We calculated the maximum atomic spin moment and maximum gap near the Fermi level of 17 point defects in crystals that contain sulfur with PBEsol in the unnamed plane-wave code. The results are collected in the table below.

```json
[
  {"crystal": "ZnS", "crystal structure": "P6_3mc", "defect": "Nb-doped, cell of 32 atoms", "max. spin moment of an atom (μB)": 1.49, "max. gap near the Fermi level (eV)": 1.485},
  {"crystal": "Li2In2SeS3", "crystal structure": "C2", "defect": "16.7% P", "max. spin moment of an atom (μB)": 0.40, "max. gap near the Fermi level (eV)": 1.060},
  {"crystal": "KLuS2", "crystal structure": "C2/m", "defect": "P-doped, −1.5% biaxial strain in the (10-10) plane, cell of 36 atoms", "max. spin moment of an atom (μB)": 0.33, "max. gap near the Fermi level (eV)": 1.571},
  {"crystal": "ZnGa2S4", "crystal structure": "I-4", "defect": "Ga vacancy (site 2 of 2), cell of 34 atoms", "max. spin moment of an atom (μB)": 0.32, "max. gap near the Fermi level (eV)": 2.049},
  {"crystal": "LiHS", "crystal structure": "Ama2", "defect": "H interstitial, cell of 49 atoms", "max. spin moment of an atom (μB)": 0.29, "max. gap near the Fermi level (eV)": 3.220},
  {"crystal": "MgCdSeS", "crystal structure": "P3m1", "defect": "Cd vacancy, cell of 35 atoms", "max. spin moment of an atom (μB)": 0.24, "max. gap near the Fermi level (eV)": 1.692},
  {"crystal": "CaSO4", "crystal structure": "Pmn2_1", "defect": "Ca vacancy, cell of 23 atoms", "max. spin moment of an atom (μB)": 0.24, "max. gap near the Fermi level (eV)": 5.897},
  {"crystal": "In2SeS", "crystal structure": "–", "defect": "As-doped, sheet, cell of 32 atoms", "max. spin moment of an atom (μB)": 0.21, "max. gap near the Fermi level (eV)": 1.131},
  {"crystal": "ZnCu2SiS4", "crystal structure": "Pmn2_1", "defect": "In-doped, cell of 32 atoms", "max. spin moment of an atom (μB)": 0.21, "max. gap near the Fermi level (eV)": 0.548},
  {"crystal": "AlGaS3", "crystal structure": "R3c", "defect": "S-on-Al antisite, cell of 40 atoms", "max. spin moment of an atom (μB)": 0.20, "max. gap near the Fermi level (eV)": 0.666},
  {"crystal": "GeS2", "crystal structure": "Fdd2", "defect": "Bi-doped, cell of 36 atoms", "max. spin moment of an atom (μB)": 0.20, "max. gap near the Fermi level (eV)": 1.479},
  {"crystal": "Sr2MgB2S6", "crystal structure": "C2/m", "defect": "P-doped, cell of 33 atoms", "max. spin moment of an atom (μB)": 0.17, "max. gap near the Fermi level (eV)": 0.546},
  {"crystal": "ZnCu2GeS4", "crystal structure": "I-42m", "defect": "5% Cl", "max. spin moment of an atom (μB)": 0.16, "max. gap near the Fermi level (eV)": 0.337},
  {"crystal": "CuCSN", "crystal structure": "R3m", "defect": "6.25% Cd", "max. spin moment of an atom (μB)": 0.15, "max. gap near the Fermi level (eV)": 1.254},
  {"crystal": "Na2H6SeSO10", "crystal structure": "P1", "defect": "Na vacancy (site 1 of 2), cell of 39 atoms", "max. spin moment of an atom (μB)": 0.12, "max. gap near the Fermi level (eV)": 4.009},
  {"crystal": "Na4SeSO8", "crystal structure": "F222", "defect": "Na vacancy (site 2 of 2), cell of 27 atoms", "max. spin moment of an atom (μB)": 0.11, "max. gap near the Fermi level (eV)": 3.994},
  {"crystal": "CsLaS2", "crystal structure": "R-3m", "defect": "Cs vacancy, +2% biaxial strain in the (0001) plane, cell of 27 atoms", "max. spin moment of an atom (μB)": 0.08, "max. gap near the Fermi level (eV)": 2.573}
]
```

For these crystals, the maximum atomic spin moment and the maximum gap near the Fermi level are not related in any obvious way.